## Maximum shift of a host atom, defect formation energy and outward shift of the neighbours, calculated for point defects in crystals that contain iron

We calculated maximum shift of a host atom, defect formation energy and outward shift of the neighbours for 13 point defects in crystals that contain iron with SevenNet-l3i5, running SevenNet 0.13.0. The values follow.

```
crystal	crystal structure	defect	max. shift of a host atom (Å)	defect formation energy (eV)	mean outward shift of neighbours (Å)
ThFe2SiC	Cmcm	Th vacancy, cell of 29 atoms	0.2	4.278	0.040
TaFeSb	half-Heusler	Sb-on-Fe antisite, cell of 24 atoms	0.3	4.244	0.241
ThFe2Si2	I4/mmm	Fe-on-Th antisite, cell of 25 atoms	0.1	4.067	-0.011
Li2Fe2AsP	Cmm2	Fe-on-P antisite, +1% biaxial strain in the (110) plane, cell of 24 atoms	0.1	3.038	-0.062
ScTaFeCo	P4mm	Sc vacancy, cell of 31 atoms	0.2	2.892	-0.043
FeNiSi4	R-3m	Si-on-Ni antisite, cell of 24 atoms	0.1	2.203	0.106
HfFe2	cubic Laves	Hf vacancy, cell of 23 atoms	0.2	1.603	-0.012
FeNi4Pd2Pt	P4mm	Pd vacancy, cell of 31 atoms	0.1	0.887	-0.055
FeCo2NiB4	Amm2	B vacancy (next to 2 B, 4 Co and 3 Ni), cell of 23 atoms	0.1	0.859	0.003
AlFe3	Cu3Au type	Fe-on-Al antisite, cell of 32 atoms	0.0	0.124	-0.007
FeNiPd2	P2/m	Ni-on-Pd antisite (next to 2 Fe, 4 Ni and 6 Pd), cell of 32 atoms	0.1	-0.041	-0.054
FeCo3	Cu3Au type	Fe-on-Co antisite, cell of 32 atoms	0.1	-0.170	0.033
Mn6FeCu	Pm-3	Fe-on-Cu antisite, cell of 32 atoms	0.0	-0.884	0.010
```

Where the defect formation energy is higher, the maximum shift of a host atom is mostly larger too. An exception is the Fe-on-Th antisite in ThFe2Si2. Its defect formation energy, 4.067 eV, is higher than that of the Hf vacancy in HfFe2, 1.603 eV, but its maximum shift of a host atom, 0.1 Å, is smaller than the 0.2 Å of the Hf vacancy in HfFe2. Averaged over the 3 crystals that contain silicon, the defect formation energy is 3.516 eV, against 1.255 eV for the rest. The highest defect formation energy is that of the Th vacancy in ThFe2SiC, at 4.278 eV, and the lowest is that of the Fe-on-Cu antisite in Mn6FeCu, at −0.884 eV. Neutral defects only. Their energies are for atoms exchanged with the pure elements.